# Calculated reflectance at 589 nm, onset of strong absorption and extinction coefficient at 589 nm for crystals that contain silicon

I ran 8 crystals that contain silicon through VASP 6.6.1 at the r2SCAN (shifted to the HSE06 gap) level. The table gives their reflectance at 589 nm, onset of strong absorption and extinction coefficient at 589 nm.

| crystal | reflectance at 589 nm (%) | onset of absorption above 10 per μm (eV) | extinction coefficient at 589 nm |
|---|---|---|---|
| SrSiO3 (cubic perovskite) | 9 | 8.34 | 0.000 |
| Si2PN3 (P2_1) | 20 | 3.84 | 0.000 |
| CaAu2SiS4 (I222) | 19 | 3.44 | 0.000 |
| Mg2Si (antifluorite) | 42 | 2.54 | 0.011 |
| Ca2Ag3AuSi2S8 (P2) | 20 | 3.45 | 0.015 |
| Ca3SiO (Pm-3m) | 33 | 0.72 | 1.330 |
| Ca12Si3SnO4 (Im-3m) | 33 | 0.69 | 1.392 |
| WSi2 (P6_222) | 52 | 1.50 | 1.481 |

Onset of strong absorption and extinction coefficient at 589 nm tend to go opposite ways. Where the onset of strong absorption is higher, the extinction coefficient at 589 nm is usually lower. Ca2Ag3AuSi2S8 and CaAu2SiS4 go against this. Ca2Ag3AuSi2S8 has the higher onset of strong absorption of the two (3.45 eV against 3.44 eV), but its extinction coefficient at 589 nm is higher: 0.015 against 0.000.